For 7 crystals of space group R3m, the band gaps below were calculated with B3PW91 in PySCF. Crystal structures come from a prior relaxation with PBEsol. No calculation enters the mean atomic mass, which follows from the formula.

| crystal | mean atomic mass (u) | band gap (eV) |
|---|---|---|
| Si3Ge | 39.22 | 1.648 |
| KNbS3 | 45.64 | 1.217 |
| Si3Ge5 | 55.93 | 1.532 |
| Cu3TeS3Cl | 56.23 | 1.844 |
| AlInAsP | 61.92 | 2.356 |
| Sb3AsSe3 | 96.73 | 1.815 |
| Tl3AsSe3 | 132.14 | 1.192 |

Band gap and mean atomic mass show no clear relation in this table. The largest band gap belongs to AlInAsP, the smallest to Tl3AsSe3. For Cu3TeS3Cl and Sb3AsSe3, the band gap is close (1.844 eV, 1.815 eV), while the mean atomic mass is not (56.23 u, 96.73 u).